## Films that contain oxygen: density of states near the Fermi level and work function

The table lists 16 films that contain oxygen with their density of states near the Fermi level and work function. All values come from PBE calculations run in VASP 6.6.1. Before these calculations, the crystal structures had been relaxed. The method for that was PBEsol.

```
crystal         crystal structure                     film  DOS within 0.2 eV of the Fermi level (states/eV per atom)  work function (eV)
BaHfO2(11-20)                 R3m                    3.7 Å                                                      0.554               2.255
Ca5B2C3O5(100)                  –    9 Å, B at the surface                                                      0.474               2.634
LiTiO2(11-20)                R-3m                    8.6 Å                                                      0.364               2.858
Ti2O3(0001)                  R-3c                    6.9 Å                                                      1.225               3.163
HfWO4(010)                   Cmmm                   13.9 Å                                                      0.723               3.611
Ti2O(10-10)             CdI2 type                   12.8 Å                                                      1.034               3.630
TaNbVWO8(100)                Imm2                   10.0 Å                                                      0.471               3.913
W3SeO5(110)                     –  10 Å, Se at the surface                                                      0.406               4.494
LiNiSO(11-20)                P3m1                    6.0 Å                                                      0.540               4.955
NbWO4(010)                   Cmmm                    3.5 Å                                                      0.526               5.074
LiOsO3(11-20)                R-3c                   10.2 Å                                                      0.446               5.232
Mg3NiO4(10-10)                  –  12 Å, Ni at the surface                                                      0.284               5.506
Cd3Cu2O5(001)                   –  12 Å, Cu at the surface                                                      0.704               5.917
CrO2(100)                       –    9 Å, O at the surface                                                      0.367               6.000
IrO2(100)                  rutile                    6.7 Å                                                      0.784               6.215
TiRuO4(110)                I4_1md                    9.3 Å                                                      0.598               6.314
```

Sorting by density of states near the Fermi level does not sort the work function. The two look unrelated in this set of crystals. Ti2O3(0001) has the highest density of states near the Fermi level here, 1.225 states/eV per atom. Mg3NiO4(10-10) has the lowest, 0.284 states/eV per atom.